# On the band gap and effective electron mass of crystals that contain oxygen

For 8 crystals that contain oxygen I calculated the band gap and effective electron mass with WC, using Quantum ESPRESSO, and the following table sets out the results. Before these calculations, the structures had been relaxed with another method, namely PBE. One column differs from the others: the mean atomic mass is given by the formula, not by the calculations.

| crystal | structure | band gap (eV) | mean atomic mass (u) | electron mass (mₑ) |
|---|---|---|---|---|
| Ba2TiSnO6 | Amm2 | 1.82 | 54 | 0.417 |
| LaScO3 | P3m1 | 3.45 | 46 | 1.007 |
| Ba2TiSnO6 | Fm-3m | 2.65 | 54 | 0.462 |
| La3LuO6 | R-3 | 3.79 | 69 | 0.552 |
| ScGa2InO6 | Cm | 1.80 | 40 | 0.254 |
| ZrHf3O8 | C222 | 4.24 | 63 | 0.640 |
| YAlO3 | R-3c | 5.00 | 33 | 1.058 |
| Mg2ZrSnO6 | P4/mmm | 0.66 | 35 | 0.245 |

The band gap ranges from 0.66 eV for Mg2ZrSnO6 up to 5.00 eV for YAlO3. As a rough rule, the larger the effective electron mass, the larger the band gap, with some exceptions. I would point to LaScO3 and La3LuO6 as a case that goes against this. Although LaScO3 has the larger effective electron mass (1.007 mₑ, compared with 0.552 mₑ), its band gap (3.45 eV) is smaller than that of La3LuO6 (3.79 eV). Among the 3 crystals that contain tin, the band gap averages 1.71 eV. Among the others it averages 3.66 eV.